The table holds 11 sheets that contain selenium. It lists their band gap, mean nearest-neighbour distance and effective electron mass. CP2K 2026.2 was used to compute these with PBE.

<table>
<tr><th>crystal</th><th>band gap (eV)</th><th>mean nearest-neighbour distance (Å)</th><th>electron mass (mₑ)</th></tr>
<tr><td>TiPt2Se4S2</td><td>0.60</td><td>2.45</td><td>0.813</td></tr>
<tr><td>Zr2SeS3</td><td>0.82</td><td>2.59</td><td>0.375</td></tr>
<tr><td>Sn3Se5S</td><td>0.86</td><td>2.70</td><td>0.335</td></tr>
<tr><td>In4Se3S</td><td>1.43</td><td>2.64</td><td>0.197</td></tr>
<tr><td>InBi2SbSe6</td><td>0.74</td><td>2.84</td><td>0.188</td></tr>
<tr><td>Ga4Se3S</td><td>1.85</td><td>2.44</td><td>0.181</td></tr>
<tr><td>Sn2SeS</td><td>1.15</td><td>2.67</td><td>0.170</td></tr>
<tr><td>Bi4Sb2Se9</td><td>0.58</td><td>2.89</td><td>0.116</td></tr>
<tr><td>GeBi2Te3Se</td><td>0.61</td><td>3.00</td><td>0.103</td></tr>
<tr><td>BiSb3Te4SeS</td><td>0.68</td><td>2.99</td><td>0.102</td></tr>
<tr><td>GeSb2Te3Se</td><td>0.62</td><td>2.95</td><td>0.101</td></tr>
</table>

The effective electron mass ranges from 0.101 mₑ to 0.813 mₑ. The low end is GeSb2Te3Se. The high end is TiPt2Se4S2. The effective electron mass mostly falls as the mean nearest-neighbour distance grows. A few crystals may break this pattern. Sn3Se5S and Ga4Se3S go against this tendency. Sn3Se5S has the larger mean nearest-neighbour distance, 2.70 Å against 2.44 Å. Yet its effective electron mass is larger, 0.335 mₑ against 0.181 mₑ. Consider the 3 crystals that contain tellurium. On average their effective electron mass is 0.102 mₑ. The other crystals average 0.297 mₑ. The mean nearest-neighbour distance hardly differs between TiPt2Se4S2 and Ga4Se3S. It is 2.45 Å and 2.44 Å. The effective electron mass is clearly different, at 0.813 mₑ and 0.181 mₑ.